### Properties of crystals of space group P4/mmm: volume per atom and formation energy

For each of 19 crystals of space group P4/mmm, the table records the volume per atom and formation energy as calculated with PET-MAD-S 1.6 in UPET.

| crystal | volume per atom (Å³) | formation energy (eV/atom) |
|---|---|---|
| InCu2Ag | 15.34 | 0.04 |
| TaAl3 | 16.32 | -0.12 |
| BaAl4Si3 | 21.40 | -0.15 |
| Al5CuW2 | 14.51 | -0.16 |
| Cd2SbI | 29.06 | -0.22 |
| InPt6As | 15.80 | -0.23 |
| NbWCN | 10.69 | -0.29 |
| HfWC2 | 11.15 | -0.46 |
| ScAuTe2 | 23.07 | -0.48 |
| CsMg4AsN2 | 19.93 | -0.58 |
| CdSnPb2S4 | 24.77 | -0.60 |
| Pb6TeSe2S3 | 29.19 | -0.63 |
| NaSnHBr2 | 27.21 | -0.72 |
| Rb5PCl2 | 55.54 | -1.14 |
| Cs2GePbBr6 | 38.18 | -1.46 |
| BaTi2PbS6 | 21.98 | -1.49 |
| Cs2Sn2IBrCl4 | 37.55 | -1.54 |
| ZrTi3N4 | 10.31 | -1.94 |
| LuYN2 | 13.98 | -2.05 |

No consistent connection between the volume per atom and the formation energy can be seen among these crystals. The volume per atom is largest for Rb5PCl2 and smallest for ZrTi3N4, the two values being 55.54 Å³ and 10.31 Å³. Crystals that contain bromine, 3 in number, show a mean volume per atom of 34.31 Å³, compared with 20.82 Å³ for the rest.